Films with (110) faces: mean nearest-neighbour distance and surface energy

The mean nearest-neighbour distance and surface energy of 14 films with (110) faces were calculated with PET-OMAD-S+D3(BJ) in UPET and are tabulated below.

| crystal | crystal structure | film | mean nearest-neighbour distance (Å) | surface energy (J/m²) |
|---|---|---|---|---|
| ZnCN2(110) | I-42d | 15.5 Å | 1.4005 | 0.50 |
| TiSiO4(110) | Imm2 | 4.9 Å | 1.6584 | 1.34 |
| BP(110) | zinc blende | 6.4 Å | 1.8971 | 2.68 |
| SnO2(110) | rutile | 10.1 Å | 2.0212 | 1.55 |
| Mg3ZnO4(110) | P4/mmm | 4.3 Å | 2.0909 | 1.34 |
| YSc2N3(110) | I4/mmm | 9.3 Å | 2.1963 | 1.71 |
| AgGaS2(110) | I-42d | 8.0 Å | 2.2853 | 0.68 |
| GaAs(110) | Pa-3 | 9.7 Å | 2.4139 | 1.05 |
| ZnBeTe2(110) | I-42d | 6.2 Å | 2.4162 | 0.70 |
| Cd2SeS(110) | I-42d | 4.2 Å | 2.4767 | 0.53 |
| NbAs(110) | I4_1md | 6.1 Å | 2.5432 | 2.82 |
| InAs(110) | zinc blende | 4.3 Å | 2.5928 | 0.69 |
| AlSb(110) | zinc blende | 19.6 Å | 2.6312 | 0.86 |
| BaTe(110) | rock salt | 4.9 Å | 3.2811 | 0.63 |

ZnCN2(110) has the lowest surface energy (0.50 J/m²), and NbAs(110) the highest (2.82 J/m²). The surface energy of these crystals shows no clear dependence on their mean nearest-neighbour distance. The mean nearest-neighbour distance of NbAs(110) (2.5432 Å) is close to that of InAs(110) (2.5928 Å), while the surface energy is 2.82 J/m² and 0.69 J/m² respectively.